Crystals that contain oxygen: minimum direct gaps

This section reports minimum direct gaps of 6 crystals that contain oxygen, computed with r2SCAN in Quantum ESPRESSO 7.5. All calculations used geometries relaxed beforehand with r2SCAN+D3(BJ). The column of mean atomic mass is included for reference and is determined by composition alone.

| crystal | structure | mean atomic mass (u) | minimum direct gap (eV) |
|---|---|---|---|
| HgO | P3_121 | 108 | 1.53 |
| HgO | Pnma | 108 | 1.76 |
| MgTiO3 | P4mm | 24 | 3.80 |
| ScHO2 | R-3m | 19 | 5.05 |
| ScHO2 | Cmc2_1 | 19 | 5.08 |
| MgH2O2 | P-3m1 | 12 | 5.32 |

A higher mean atomic mass mostly goes with a smaller minimum direct gap in this set.